**Values of ionisation energy, band gap and surface energy calculated for films that contain potassium**

The table lists the calculated ionisation energy, band gap and surface energy of 14 films that contain potassium. All values were obtained with PBE in VASP 6.6.1.

| crystal | crystal structure | film | ionisation energy (eV) | band gap (eV) | surface energy (J/m²) |
|---|---|---|---|---|---|
| KLaPdO3(100) | C2/m | 19.6 Å | 2.898 | 0.3 | 0.5 |
| KYC4(010) | C2/m | 3.9 Å | 5.900 | 3.1 | 0.4 |
| KMgSb(100) | P4/nmm | 9.7 Å | 3.544 | 1.0 | 0.4 |
| K2Sn2SbAs(11-20) | P3m1 | 6.5 Å | 3.341 | 0.5 | 0.3 |
| K4ZnP2(11-20) | R-3m | 11.3 Å | 2.711 | 0.6 | 0.3 |
| RbKH2(11-20) | R-3m | 6.2 Å | 3.267 | 2.1 | 0.3 |
| KBiS2(11-20) | R-3m | 8.3 Å | 4.494 | 2.1 | 0.3 |
| KYF4(11-20) | R-3m | 4.0 Å | 7.846 | 6.5 | 0.2 |
| KScTeS(11-20) | R3m | 4.1 Å | 5.030 | 2.1 | 0.2 |
| KBH4(110) | F-43m | 7.1 Å | 6.339 | 5.0 | 0.2 |
| K3P(0001) | P6_3/mmc | 10.1 Å | 2.101 | 0.3 | 0.2 |
| K2S(111) | antifluorite | 4.3 Å | 3.118 | 1.8 | 0.2 |
| KInS2(11-20) | R-3m | 3.9 Å | 5.328 | 2.6 | 0.1 |
| K2Ge2CS(11-20) | P3m1 | 7.0 Å | 1.677 | 0.4 | -0.3 |

Where the ionisation energy is higher, the band gap is mostly larger too. One deviation from the trend is found when KMgSb(100) is compared with RbKH2(11-20): with a higher ionisation energy (3.544 eV against 3.267 eV), KMgSb(100) nevertheless has a band gap that is smaller (1.0 eV against 2.1 eV). K2Sn2SbAs(11-20) and K2S(111) constitute a further exception. The ionisation energy of K2Sn2SbAs(11-20) (3.341 eV) is higher than that of K2S(111) (3.118 eV), but its band gap (0.5 eV) is smaller than that of K2S(111) (1.8 eV).